## Mean nearest-neighbour distance and maximum atomic spin moment for crystals that contain manganese

The table below lists 10 crystals that contain manganese with their mean nearest-neighbour distance and maximum atomic spin moment. All values were calculated with revTPSS in VASP.

| crystal | mean nearest-neighbour distance (Å) | max. spin moment of an atom (μB) |
|---|---|---|
| MnAg3 (Cu3Au type) | 2.854 | 4.087 |
| MnCdTeSe (P3m1) | 2.814 | 4.251 |
| MnZnTeSe (P3m1) | 2.721 | 4.169 |
| MnSb (NiAs type) | 2.705 | 3.245 |
| MnPt (CsCl type) | 2.672 | 3.879 |
| MnPd (CsCl type) | 2.668 | 3.932 |
| Mn2Sn (P6_3/mmc) | 2.609 | 3.103 |
| MnCu3 (Cu3Au type) | 2.568 | 3.640 |
| MnFeNiPd (P4mm) | 2.523 | 3.617 |
| MnGe2 (I4/mcm) | 2.513 | 1.743 |

Among these crystals, MnAg3 has the largest mean nearest-neighbour distance (2.854 Å) and MnGe2 the smallest (2.513 Å). On the whole, a larger maximum atomic spin moment goes with a larger mean nearest-neighbour distance in this table. Expect some exceptions. An example that breaks the pattern: MnPd (maximum atomic spin moment 3.932 μB, mean nearest-neighbour distance 2.668 Å) and MnSb (maximum atomic spin moment 3.245 μB, mean nearest-neighbour distance 2.705 Å). Although the maximum atomic spin moment of MnPd is larger, its mean nearest-neighbour distance is smaller. Another exception is MnFeNiPd: it has a larger maximum atomic spin moment than Mn2Sn (3.617 μB versus 3.103 μB), but its mean nearest-neighbour distance is smaller (2.523 Å versus 2.609 Å).